This table gives effective electron mass, effective hole mass and formation energy for 9 crystals that contain lanthanum. The values are not measured. They were calculated with PBEsol, using GPAW. Unlike the other columns, the mean atomic mass is fixed by the formula and needs no calculation.

| crystal | structure | electron mass (mₑ) | hole mass (mₑ) | mean atomic mass (u) | formation energy (eV/atom) |
|---|---|---|---|---|---|
| La3Lu4ScS12 | Pm | 2.23 | 0.521 | 77 | -2.0961 |
| LiLaW2Se8 | I-4 | 0.78 | 0.895 | 95 | -0.5285 |
| La8Se3N4O3 | Pm | 0.85 | 1.200 | 81 | -2.0998 |
| NaLaO2 | R-3m | 0.45 | 1.248 | 48 | -2.6547 |
| LaCd2SbO6 | R-3 | 0.33 | 1.433 | 58 | -1.8509 |
| LaSc2BiO6 | P-3m1 | 0.52 | 1.547 | 53 | -2.9159 |
| LaYNb2O8 | C2 | 1.25 | 1.759 | 45 | -3.2413 |
| LaScO3 | P3m1 | 1.02 | 1.982 | 46 | -3.3937 |
| La2LuY3O9 | P3m1 | 1.01 | 6.447 | 58 | -3.5225 |

The effective hole mass is largest for La2LuY3O9, at 6.447 mₑ, and smallest for La3Lu4ScS12, at 0.521 mₑ. The table shows a tendency for the formation energy to decrease as the effective hole mass increases. Some crystals do not fit this tendency. The tendency does not hold for LaCd2SbO6 and La8Se3N4O3. For LaCd2SbO6, the effective hole mass is 1.433 mₑ and the formation energy is -1.8509 eV/atom. For La8Se3N4O3, they are 1.200 mₑ and -2.0998 eV/atom. So LaCd2SbO6 has the larger effective hole mass but the higher formation energy. Some of these crystals exist only on paper. Calculations like these do not show which of them can be made.